Calculated mean nearest-neighbour distance, minimum optical phonon frequency and maximum zone-centre phonon frequency without LO shift of 16 crystals that contain oxygen are given below. Method: PET-MAD-S 1.6. Program: UPET.

| crystal | mean nearest-neighbour distance (Å) | min. optical phonon at Γ (cm⁻¹) | max. phonon at Γ, no LO shift (cm⁻¹) |
|---|---|---|---|
| K2O (rutile) | 2.65 | −49.5 | 276.77 |
| Ca3SnO (Pm-3m) | 2.61 | 122.7 | 291.61 |
| Ag2O (CdI2 type) | 2.31 | 118.8 | 321.55 |
| KScO2 (R-3m) | 2.29 | 122.0 | 516.96 |
| BaTiO3 (P4mm) | 2.09 | −150.2 | 526.82 |
| MgZnO2 (R3m) | 1.97 | 120.9 | 560.85 |
| LiTaO3 (cubic perovskite) | 2.13 | −231.1 | 607.07 |
| MgZnO2 (P-3m1) | 2.11 | 84.9 | 669.84 |
| HfWO4 (Pc) | 2.03 | 116.2 | 688.04 |
| RuO2 (rutile) | 1.94 | 170.8 | 697.94 |
| Cu2GeO3 (Imm2) | 1.82 | −67.3 | 720.19 |
| WPbO5 (Pc) | 1.89 | 43.0 | 838.47 |
| Sr3Nb2O8 (R-3m) | 1.99 | −98.5 | 861.22 |
| LiNbO3 (P2_1/c) | 1.89 | 65.2 | 870.51 |
| WGe2O5 (C2/m) | 1.86 | 44.8 | 957.02 |
| SiO2 (P3_121) | 1.61 | 125.7 | 1113.27 |

As a tendency, maximum zone-centre phonon frequency without LO shift is lower in crystals whose mean nearest-neighbour distance is larger. The tendency does not hold for LiNbO3 and Cu2GeO3. Although the mean nearest-neighbour distance of LiNbO3 (1.89 Å) is larger than that of Cu2GeO3 (1.82 Å), its maximum zone-centre phonon frequency without LO shift (870.51 cm⁻¹) is higher than that of Cu2GeO3 (720.19 cm⁻¹). A further exception is LiTaO3. Its mean nearest-neighbour distance of 2.13 Å is larger than that of BaTiO3 (2.09 Å), but its maximum zone-centre phonon frequency without LO shift of 607.07 cm⁻¹ is higher than the 526.82 cm⁻¹ of BaTiO3. K2O has the largest mean nearest-neighbour distance in the table (2.65 Å), SiO2 the smallest (1.61 Å). Where the table gives a negative phonon frequency, that frequency is imaginary, and the structure is not stable in this configuration.